**Crystals that contain germanium: mean nearest-neighbour distance and formation energy**

The table lists the mean nearest-neighbour distance and formation energy of 10 crystals that contain germanium. All values were calculated with PBEsol in VASP 6.6.1.

| crystal | structure | mean nearest-neighbour distance (Å) | formation energy (eV/atom) |
|---|---|---|---|
| Si3GeO8 | Cm | 1.776 | -2.48 |
| Hf2TiGeO8 | Cm | 1.897 | -2.96 |
| HfSi2GeSn2N8 | Cm | 1.905 | -0.49 |
| CaGe2PbO6 | Fm-3m | 2.054 | -1.88 |
| Ge2SnC | P-4m2 | 2.216 | 0.68 |
| NiGe | NiAs type | 2.406 | -0.34 |
| Pt8SiGe3 | I4/mmm | 2.485 | -0.49 |
| Ge4SnPb5C2 | C2 | 2.507 | 0.74 |
| SrTiZn6Ge3 | P-6 | 2.613 | -0.20 |
| Ge3SnTe4 | Pm-3m | 3.004 | -0.11 |

The formation energy tends to follow the mean nearest-neighbour distance. When the mean nearest-neighbour distance is larger, the formation energy is mostly higher. Pt8SiGe3 and Ge2SnC go against this trend. Pt8SiGe3 has the larger mean nearest-neighbour distance of the two, 2.485 Å against 2.216 Å. Yet its formation energy is lower: -0.49 eV/atom against 0.68 eV/atom. Ge3SnTe4 and Ge4SnPb5C2 are another exception. Ge3SnTe4 has the larger mean nearest-neighbour distance, with 3.004 Å against 2.507 Å. Yet its formation energy is lower than that of Ge4SnPb5C2, with -0.11 eV/atom against 0.74 eV/atom. The mean nearest-neighbour distance of Hf2TiGeO8 (1.897 Å) is close to that of HfSi2GeSn2N8 (1.905 Å). The formation energy is not. It is -2.96 eV/atom for Hf2TiGeO8 and -0.49 eV/atom for HfSi2GeSn2N8. Ge3SnTe4 has the largest mean nearest-neighbour distance in the table, 3.004 Å. Si3GeO8 has the smallest, 1.776 Å.